## Computed formation energy and maximum atomic spin moment of selected crystals of space group R-3

The following table summarises formation energy and maximum atomic spin moment for 10 crystals of space group R-3. The values were computed in VASP 6.6.1 at the PBE+U level. Unlike the other values, the mean atomic mass was not calculated but taken from the formula.

```
crystal,mean atomic mass (u),formation energy (eV/atom),max. spin moment of an atom (μB)
Eu3Zn5Fe,93.2,-0.064,6.8
CsVTl2F6,70.7,-2.751,1.9
Sr4VRe2O12,50.8,-2.773,1.7
Y4Cr3O12,37.0,-3.019,2.1
Mn7SnO12,34.8,-1.900,4.0
MnCuO3,33.3,-1.429,3.4
CrNiO3,31.7,-1.678,2.7
Mn3FeO7,30.2,-1.783,4.2
LiTi2Mn6O13,29.1,-2.364,4.1
Li2CoNiF6,24.5,-2.681,2.8
```

A higher formation energy mostly goes with a larger maximum atomic spin moment. The tendency does not hold for CrNiO3 compared with LiTi2Mn6O13. With formation energy values of -1.678 eV/atom and -2.364 eV/atom, their maximum atomic spin moments are 2.7 μB and 4.1 μB, so the maximum atomic spin moment of CrNiO3 is smaller. The largest maximum atomic spin moment in the table is found for Eu3Zn5Fe (6.8 μB), the smallest for Sr4VRe2O12 (1.7 μB).